## Minimum optical phonon frequency, band gap and shear modulus of crystals of space group R-3m

Using VASP with rev-vdW-DF2, we obtained the minimum optical phonon frequency, band gap and shear modulus of 11 crystals of space group R-3m, listed in the table below.

```
crystal   min. optical phonon at Γ (cm⁻¹)  band gap (eV)  shear modulus (GPa)
CaCl2                               165.8          5.099                 10.6
GaS                                  73.6          1.379                 22.5
AlSiSe                               54.0          1.125                 22.9
As2Te2Se                             52.9          0.292                 24.5
InS                                  45.0          0.588                 15.0
As4Se3                               36.2          0.000                 29.2
MgGa2Se4                             32.8          0.169                 18.4
SnPbCl4                              21.4          2.264                  7.7
SnPbI4                               19.1          1.865                  7.0
SnPbBr4                              16.1          2.082                  7.0
Ge2SeS                             −100.2          0.000                 46.9
```

The band gap and the shear modulus tend to move in opposite directions. Where the band gap is larger, the shear modulus is mostly lower. Compare CaCl2 and SnPbI4: the band gap is 5.099 eV for CaCl2 and 1.865 eV for SnPbI4, while the shear modulus is 10.6 GPa and 7.0 GPa. Against the tendency, the shear modulus of CaCl2 is higher.

Likewise, GaS has a larger band gap than InS (1.379 eV against 0.588 eV), and still its shear modulus is higher: 22.5 GPa for GaS, 15.0 GPa for InS. Crystals that contain selenium (5 in the table) reach a mean shear modulus of 28.4 GPa, compared with 11.6 GPa for the rest.

The phonon table lists imaginary frequencies as negative values. Any such value shows that the structure in its present form is not stable.